Listed below are the elastic constant C12 and estimated Vickers hardness of 9 crystals of space group P-43m that contain germanium. The values were calculated with MACE at the MACE-MPA-0 level.

```
crystal	C12 (GPa)	estimated Vickers hardness (GPa)
Ge5Sn3	43.14	3.3
Ge3Sn5	35.27	2.0
Si3Ge5	55.80	6.5
GeSn4C3	85.39	5.8
Si7Ge	63.13	7.2
Ge7C	65.19	4.4
SiGe7	55.09	6.5
Ge5C3	149.71	9.1
Ge7Sn	49.43	4.9
```

- A higher elastic constant C12 is generally accompanied by a higher estimated Vickers hardness, although the trend is not strict.
- An exception is provided by Ge7C and SiGe7: Ge7C has the higher elastic constant C12 (65.19 GPa against 55.09 GPa), yet its estimated Vickers hardness is lower (4.4 GPa against 6.5 GPa).
- A further exception was found for GeSn4C3 and Si7Ge. The higher elastic constant C12 was obtained for GeSn4C3 (85.39 GPa against 63.13 GPa), yet its estimated Vickers hardness (5.8 GPa) is lower than that of Si7Ge (7.2 GPa).
- For the 3 crystals that contain carbon, the elastic constant C12 averages 100.10 GPa, against 50.31 GPa for all other entries.